### Calculated minimum direct gap and electron affinity for a set of films with (10-10) faces

For 7 films with (10-10) faces, the minimum direct gap and electron affinity listed in the table are results of calculations carried out with SIESTA 5.4.2 at the PBE+D3 level. The geometries entering these calculations stem from an earlier relaxation with PBEsol.

| crystal | crystal structure | film | minimum direct gap (eV) | electron affinity (eV) |
|---|---|---|---|---|
| AlGa4N5(10-10) | – | 14 Å, Al at the surface | 1.9 | 3.547 |
| CdTe(10-10) | P3_121 | 5.2 Å | 1.5 | 3.835 |
| AlN(10-10) | wurtzite | 10.8 Å | 2.8 | 2.850 |
| Ga4InN5(10-10) | – | 14 Å, In at the surface | 0.6 | 3.944 |
| Ga4BN5(10-10) | – | 14 Å, B at the surface | 2.0 | 3.917 |
| AlInO3(10-10) | P6_3/mmc | 8.5 Å | 1.5 | 4.294 |
| SiC(10-10) | wurtzite | 10.7 Å, H-capped | 3.0 | 2.235 |

The data suggest that the minimum direct gap is generally smaller in crystals whose electron affinity is larger. One pair that goes against it is Ga4BN5(10-10) and AlGa4N5(10-10). Although Ga4BN5(10-10) has the larger electron affinity, 3.917 eV compared with 3.547 eV, its minimum direct gap of 2.0 eV is larger than the 1.9 eV of AlGa4N5(10-10).